The ionisation energy, electron affinity and minimum direct gap of films with (100) faces

The values in the table come from RPBE calculations in SIESTA 5.4.2 and give the ionisation energy, electron affinity and minimum direct gap of 15 films with (100) faces. A relaxation with PBEsol provides the crystal structures used here.

```
crystal          crystal structure             film  ionisation energy (eV)  electron affinity (eV)  minimum direct gap (eV)
YSc2InN4(100)               I4/mmm           11.6 Å                    3.35                     2.4                    0.969
LaCuSeO(100)                P4/nmm            8.0 Å                    3.36                     1.8                    1.643
KAg2SbTe4(100)               I-42m            7.3 Å                    3.97                     3.5                    0.468
Si2Ge3Sn(100)                I-4m2  6.1 Å, H-capped                    4.37                     3.2                    1.184
AlGa2SbAs2(100)               Imm2            8.3 Å                    4.56                     3.7                    0.931
AlIn2Cu3O6(100)               C2/m           10.1 Å                    4.68                     4.3                    0.802
ZrO2(100)                 P4_2/nmc            9.0 Å                    4.77                     1.7                    3.076
ZnCdHgTe3(100)                Imm2            9.0 Å                    5.00                     3.5                    1.481
GaInN2(100)                 Pmn2_1           10.0 Å                    5.16                     4.2                    1.016
Al3As2P(100)                 I-4m2            7.9 Å                    5.22                     4.0                    1.677
Nb2O5(100)                    C2/m            6.4 Å                    5.39                     3.7                    2.782
HfTiO4(100)                   C2/m            5.0 Å                    5.57                     2.8                    2.947
HfSnS4(100)                   P2_1           18.6 Å                    6.30                     5.7                    0.649
Ga2O3(100)                    C2/m           17.9 Å                    6.85                     4.5                    2.337
TiGeO4(100)                   Cmmm            6.4 Å                    7.58                     4.9                    2.651
```

The electron affinity and the ionisation energy largely go together: a larger electron affinity usually comes with a higher ionisation energy. An exception is AlIn2Cu3O6(100): its electron affinity of 4.3 eV is larger than that of HfTiO4(100) (2.8 eV), while its ionisation energy of 4.68 eV is lower than that of HfTiO4(100) (5.57 eV). KAg2SbTe4(100) and ZrO2(100) form a further exception: KAg2SbTe4(100) has the larger electron affinity (3.5 eV against 1.7 eV), yet its ionisation energy of 3.97 eV is lower than the 4.77 eV of ZrO2(100). TiGeO4(100) has the highest ionisation energy in the table, 7.58 eV, and YSc2InN4(100) has the lowest, 3.35 eV.